# Mean nearest-neighbour distance and band gap of single layers

The table below lists the mean nearest-neighbour distance and band gap of 8 single layers, all calculated with PBE+D3(BJ) in GPAW.

| crystal | mean nearest-neighbour distance (Å) | band gap (eV) |
|---|---|---|
| ZrHfN2Cl2 | 2.32 | 2.1 |
| BiSb5Te6Se3 | 2.98 | 0.7 |
| Pt4Te2SeS5 | 2.47 | 0.4 |
| InSb3Te6 | 2.98 | 0.3 |
| CuSe | 2.41 | 0.0 |
| NbSeS | 2.51 | 0.0 |
| NbMoS4 | 2.42 | 0.0 |
| PtTe | 2.60 | 0.0 |

If we sort the crystals by mean nearest-neighbour distance, their band gap follows no clear pattern.